I ran WC calculations in FLEUR MaX-R8.1 for 9 films with (111) faces. The table gives their density of states near the Fermi level and maximum atomic spin moment. The geometries come from an earlier relaxation with PBEsol. That is not the method behind the values here.

<table>
<tr><th>crystal</th><th>crystal structure</th><th>film</th><th>DOS within 0.2 eV of the Fermi level (states/eV per atom)</th><th>max. spin moment of an atom (μB)</th></tr>
<tr><td>Ni(111)</td><td>fcc</td><td>6.0 Å</td><td>1.81</td><td>0.8</td></tr>
<tr><td>Fe(111)</td><td>bcc</td><td>4.0 Å</td><td>1.32</td><td>2.7</td></tr>
<tr><td>Mn3Ge(111)</td><td>Cu3Au type</td><td>8.3 Å</td><td>1.32</td><td>2.0</td></tr>
<tr><td>Fe3Pt(111)</td><td>Cu3Au type</td><td>4.2 Å</td><td>1.26</td><td>2.8</td></tr>
<tr><td>Co(111)</td><td>fcc</td><td>18.0 Å</td><td>1.07</td><td>1.8</td></tr>
<tr><td>GaFe3(111)</td><td>Cu3Au type</td><td>8.3 Å</td><td>0.99</td><td>2.4</td></tr>
<tr><td>FeNi3(111)</td><td>Cu3Au type</td><td>8.1 Å</td><td>0.83</td><td>2.9</td></tr>
<tr><td>Fe3Ge(111)</td><td>Cu3Au type</td><td>8.3 Å</td><td>0.70</td><td>2.3</td></tr>
<tr><td>Mo3S2O4(111)</td><td>–</td><td>8 Å, S at the surface</td><td>0.66</td><td>1.2</td></tr>
</table>

In this set, the maximum atomic spin moment doesn't follow the density of states near the Fermi level in any clear direction. Ni(111) has the highest density of states near the Fermi level in the table, at 1.81 states/eV per atom. Mo3S2O4(111) has the lowest, at 0.66 states/eV per atom.